Below are the elastic constant C12 and band gap for 15 crystals of three elements. I obtained every value from PBEsol calculations run in Quantum ESPRESSO 7.5.

| crystal | structure | C12 (GPa) | band gap (eV) |
|---|---|---|---|
| ZrGaAu | half-Heusler | 105.74 | 0.62 |
| NaPbO2 | P4/mmm | 72.46 | 0.00 |
| KGaSe2 | I-42d | 23.88 | 1.73 |
| TaGaCu2 | Heusler | 174.30 | 0.00 |
| CsRbI2 | P-3m1 | 8.54 | 3.79 |
| MgCdSe2 | R-3m | 41.18 | 0.54 |
| TiAlN2 | P4/mmm | 121.05 | 0.00 |
| YTlSe2 | R-3m | 22.71 | 0.94 |
| KCu4S3 | P4/mmm | 26.08 | 0.00 |
| Zr3TaC4 | Pm-3m | 116.56 | 0.00 |
| Ti2AlRu | P4/mmm | 131.24 | 0.00 |
| RuWSi | half-Heusler | 202.49 | 0.00 |
| La2Br3F3 | P-6 | 38.16 | 3.64 |
| AlIn3P4 | P3m1 | 51.40 | 1.03 |
| HfSnS4 | I-4 | 2.55 | 1.47 |

I find the highest elastic constant C12 for RuWSi, at 202.49 GPa, and the lowest elastic constant C12 for HfSnS4, at 2.55 GPa. As far as I can see, the band gap tends to run against the elastic constant C12: where the elastic constant C12 is higher, the band gap is usually smaller. I note an exception in ZrGaAu compared with KCu4S3: its elastic constant C12 is higher (105.74 GPa versus 26.08 GPa), while its band gap is larger (0.62 eV versus 0.00 eV). Averaged over the 3 crystals that contain selenium, the elastic constant C12 is 29.26 GPa. For the rest it is 87.55 GPa.